## Crystals that contain gallium: minimum direct gap, effective electron mass and volume per atom

In this section I turn to 9 crystals that contain gallium. Their minimum direct gap, effective electron mass and volume per atom, as listed below, come from calculations with TPSS that I carried out in VASP.

| crystal | minimum direct gap (eV) | electron mass (mₑ) | volume per atom (Å³) |
|---|---|---|---|
| ScGaN2 (R-3m) | 2.748 | 0.49 | 10.55 |
| AlGaCu2O4 (P-3m1) | 2.113 | 0.53 | 10.60 |
| Al2Ga3N5 (I-4m2) | 2.434 | 0.21 | 11.18 |
| GaInN2 (R-3m) | 0.729 | 0.09 | 11.23 |
| AlGaIn2O6 (P-6m2) | 2.145 | 0.23 | 11.45 |
| GaN (zinc blende) | 1.551 | 0.14 | 11.63 |
| YSc2GaN4 (R-3m) | 1.487 | 0.31 | 11.79 |
| GaInN2 (Pmc2_1) | 0.332 | 0.05 | 13.65 |
| Al2Ga3InAs6 (P3m1) | 0.342 | 0.05 | 24.22 |

The largest volume per atom in the table belongs to Al2Ga3InAs6 and the smallest to ScGaN2. I find that minimum direct gap and volume per atom tend to move in opposite directions: where the minimum direct gap is larger, the volume per atom is usually smaller. I note an exception in GaN and GaInN2 (R-3m). Although GaN has a larger minimum direct gap (1.551 eV) than GaInN2 (R-3m) (0.729 eV), its volume per atom of 11.63 Å³ is larger than the 11.23 Å³ found for GaInN2 (R-3m). Among the crystals that contain indium, of which there are 4, the volume per atom averages 15.14 Å³, while among the rest it averages 11.15 Å³.